**Results for crystals of three elements: minimum direct gaps**

The minimum direct gaps of 11 crystals of three elements were obtained from PBEsol calculations performed with FLEUR and are collected in the table. Structural relaxation had been performed with r2SCAN before the calculations reported here. The mean atomic mass was determined from the formula of each crystal, not from the calculations.

```
crystal                    minimum direct gap (eV)  mean atomic mass (u)
CaTiO3 (R-3)                                   3.7                 27.19
HfZnO3 (R3c)                                   3.5                 58.37
NbInO4 (P2/c)                                  3.3                 45.29
KSbO3 (R-3)                                    3.2                 41.77
ZnGeO3 (R-3)                                   2.6                 37.20
PbTeO3 (P2_1/m)                                2.5                 76.56
SrSnO3 (cubic perovskite)                      2.1                 50.87
Al2InP3 (P3m1)                                 1.8                 43.62
Al3GaOs2 (C2)                                  0.9                 88.52
NaAuTe4 (P2/c)                                 0.9                121.73
Pb6SeS5 (P2/m)                                 0.3                123.54
```

The extremes of the minimum direct gap are given by CaTiO3 with 3.7 eV at the upper end and by Pb6SeS5 with 0.3 eV at the lower end. Crystals with a larger minimum direct gap tend to have a lower mean atomic mass. A departure from this tendency is seen for HfZnO3 and ZnGeO3. Although the minimum direct gap of HfZnO3 (3.5 eV) is larger than that of ZnGeO3 (2.6 eV), its mean atomic mass is higher, at 58.37 u against 37.20 u. For PbTeO3 relative to Al2InP3, too, the tendency is not observed. With 2.5 eV against 1.8 eV, the minimum direct gap of PbTeO3 is larger, whereas its mean atomic mass of 76.56 u is higher than the value of 43.62 u found for Al2InP3. The 7 crystals that contain oxygen have a mean minimum direct gap of 3.0 eV, while the mean for the others is 1.0 eV.